The table lists the electron affinity and band gap of 9 films with (100) faces that contain sulfur. All values were calculated with PBEsol in SIESTA 5.4.2. All calculations start from structures that had been relaxed with r2SCAN.

| crystal | crystal structure | film | electron affinity (eV) | band gap (eV) |
|---|---|---|---|---|
| Cu2GeS3(100) | Imm2 | 9.4 Å | 4.9 | 0.374 |
| CuSbS2(100) | Pnma | 15.0 Å | 4.8 | 0.223 |
| BaZrS3(100) | Pnma | 14.2 Å | 4.6 | 1.147 |
| Li2GePbS4(100) | I-42m | 13.0 Å | 4.2 | 1.911 |
| CdBiS2Br(100) | C2/m | 19.9 Å | 4.1 | 0.789 |
| Cd5TeSe2S2(100) | I-4m2 | 6.5 Å | 4.0 | 1.360 |
| Pb2SeS(100) | P4/nmm | 4.3 Å | 3.1 | 1.587 |
| Lu4S5O(100) | C2 | 19.6 Å | 3.1 | 2.305 |
| CaSO4(100) | Cmcm | 7.0 Å | 1.3 | 5.970 |

The largest band gap here is 5.970 eV, for CaSO4(100). The smallest is 0.223 eV, for CuSbS2(100). Sorting by band gap roughly sorts by electron affinity in the opposite direction. The match is not exact. Compare Li2GePbS4(100) with Cd5TeSe2S2(100). The band gap of Li2GePbS4(100) is larger, at 1.911 eV versus 1.360 eV. Its electron affinity, at 4.2 eV versus 4.0 eV, is larger all the same.